## Computed values of c-axis phonon-limited resistivity at 300 K and volume per atom for crystals that contain vanadium

The table below lists the c-axis phonon-limited resistivity at 300 K and volume per atom of 10 crystals that contain vanadium, all of which I calculated with r2SCAN in the unnamed code.

| crystal | c-axis phonon-limited resistivity at 300 K (μΩ cm) | volume per atom (Å³) |
|---|---|---|
| TiV2N (P4/nmm) | 51.8 | 11.6 |
| VMoN2 (P-6m2) | 162.8 | 9.3 |
| VAl2Mo5 (P-4m2) | 29.6 | 14.9 |
| VP (NiAs type) | 21.6 | 13.3 |
| ZrHf2VN4 (P3m1) | 57.5 | 11.0 |
| V3B2 (P4/mbm) | 6.9 | 9.8 |
| V2Ga (I4/mmm) | 108.6 | 13.7 |
| V3Cu2 (I4/mmm) | 61.5 | 12.5 |
| VGe2 (P6_222) | 59.4 | 14.4 |
| VSb2 (I4/mcm) | 51.8 | 20.0 |

I also checked whether the c-axis phonon-limited resistivity at 300 K depends on the volume per atom, but the values in the table show no clear link. If I only take the 3 crystals that contain nitrogen, the mean c-axis phonon-limited resistivity at 300 K is 90.7 μΩ cm. The other crystals give a mean of 48.5 μΩ cm.